Here we compare 10 crystals that contain sodium. For each one the table gives the maximum zone-centre phonon frequency without LO shift, minimum optical phonon frequency, volume per atom and formation energy. The values come from MACE-MPA-0 calculations in MACE.

\begin{tabular}{lrrrrr}
\hline
crystal & structure & max. phonon at Γ, no LO shift (cm⁻¹) & min. optical phonon at Γ (cm⁻¹) & volume per atom (Å³) & formation energy (eV/atom) \\
\hline
NaCaSb & P4/nmm & 198.19 & -39 & 33.711 & -0.671 \\
Na6TeC & P-6m2 & 353.11 & -55 & 25.550 & 0.154 \\
Na2IBrO6 & Cm & 809.75 & 22 & 22.323 & -0.926 \\
NaLiMn2S4 & Pm & 436.98 & 35 & 21.905 & -0.681 \\
Na2MnCoAs2 & P-4m2 & 223.41 & 86 & 18.582 & -0.372 \\
Na5In3O4 & I4/mmm & 411.47 & -78 & 17.367 & -1.028 \\
Na2TaNbO6 & C2 & 723.78 & 30 & 14.098 & -2.646 \\
Na2ZnO2 & Ibam & 479.91 & -65 & 13.882 & -1.467 \\
NaLi2CuO2 & I4mm & 625.39 & 149 & 12.114 & -1.457 \\
NaSbO3 & Cmcm & 774.58 & -86 & 11.824 & -1.708 \\
\hline
\end{tabular}

We find no clear link between the minimum optical phonon frequency and the formation energy in these crystals. The minimum optical phonon frequency ranges from -86 cm⁻¹ for NaSbO3 to 149 cm⁻¹ for NaLi2CuO2.

Read each negative number in this phonon table as an imaginary frequency. The structure with such a frequency is unstable in its present form.